# Shear moduli for a set of crystals of space group Cm

With PET-MAD-S 1.6 in UPET, the shear moduli were calculated for 11 crystals of space group Cm. The table collects the results. Unlike the other columns, the mean atomic mass was not calculated but taken from the formula.

| crystal | shear modulus (GPa) | mean atomic mass (u) |
|---|---|---|
| AlIn5AsPN4 | 44 | 63.6 |
| ZnCd4Hg3Se8 | 16 | 109.3 |
| In7As3P4 | 27 | 82.3 |
| Si5GePbC5 | 106 | 40.0 |
| Ge2SnC3 | 123 | 50.0 |
| ScAlIn4N6 | 61 | 51.3 |
| RbKCu6S4 | 22 | 52.8 |
| Be5HgTe6 | 31 | 84.3 |
| Sr3CdSiGe4 | 26 | 77.1 |
| AlGa5As3P2N | 50 | 56.4 |
| HfSi3Ge2C2 | 72 | 54.0 |

- Sorting by shear modulus brings out a trend: the mean atomic mass is mostly lower where the shear modulus is higher, even if not in every case.
- Against this tendency, AlIn5AsPN4 has a higher shear modulus than RbKCu6S4 (44 GPa against 22 GPa) but a higher mean atomic mass (63.6 u against 52.8 u).
- Likewise, Be5HgTe6 has a higher shear modulus than Sr3CdSiGe4 (31 GPa and 26 GPa, respectively), while its mean atomic mass is higher than that of Sr3CdSiGe4 (84.3 u against 77.1 u).
- At the top end of the shear modulus range stands Ge2SnC3 with 123 GPa. The bottom end is ZnCd4Hg3Se8 with 16 GPa.
- Of the entries, 3 contain carbon. Their mean shear modulus is 100 GPa, while the remaining crystals average 35 GPa.